The table below lists the change in volume per atom and distance to the site's neighbours of 10 point defects in crystals that contain cadmium, all calculated with r2SCAN+D3(BJ)-ATM in the unnamed plane-wave code.

| crystal | crystal structure | defect | change in volume (%) | mean distance to neighbours (Å) |
|---|---|---|---|---|
| Zn3CdO4 | P3m1 | 16.7% Al | -2.8 | 1.8679 |
| GaCdSbSe | R3m | 25% Ag | -1.4 | 2.6422 |
| Zn6CdO7 | C2/m | 14.3% N | 0.2 | 2.1894 |
| CdTe | zinc blende | Ta-doped, cell of 32 atoms | 0.3 | 2.7342 |
| Zn3Cd3TeSe5 | P3m1 | Ga-doped, cell of 48 atoms | 0.7 | 2.5691 |
| CdCu2GeS4 | Pmn2_1 | As-doped, cell of 32 atoms | 0.9 | 2.3956 |
| AlCd2AgTe4 | Pmm2 | Br-doped, cell of 32 atoms | 1.0 | 3.0770 |
| Cd6TeSe5 | P3m1 | In-doped, cell of 36 atoms | 1.0 | 2.7172 |
| AlCdBiTe | R3m | Br-doped, cell of 28 atoms | 1.1 | 2.9090 |
| CdS | wurtzite | Sn-doped, cell of 48 atoms | 1.2 | 2.7481 |

Compare the change in volume per atom with the distance to the site's neighbours: where one is larger, the other is usually larger too. Compare As-doped CdCu2GeS4 with GaCdSbSe with 25% Ag. Although As-doped CdCu2GeS4 has the larger change in volume per atom of the two (0.9 % against -1.4 %), its distance to the site's neighbours of 2.3956 Å is smaller than the 2.6422 Å of GaCdSbSe with 25% Ag. A second exception is Sn-doped CdS compared with Br-doped AlCd2AgTe4: the change in volume per atom of Sn-doped CdS is larger (1.2 % against 1.0 %), yet its distance to the site's neighbours is smaller (2.7481 Å against 3.0770 Å).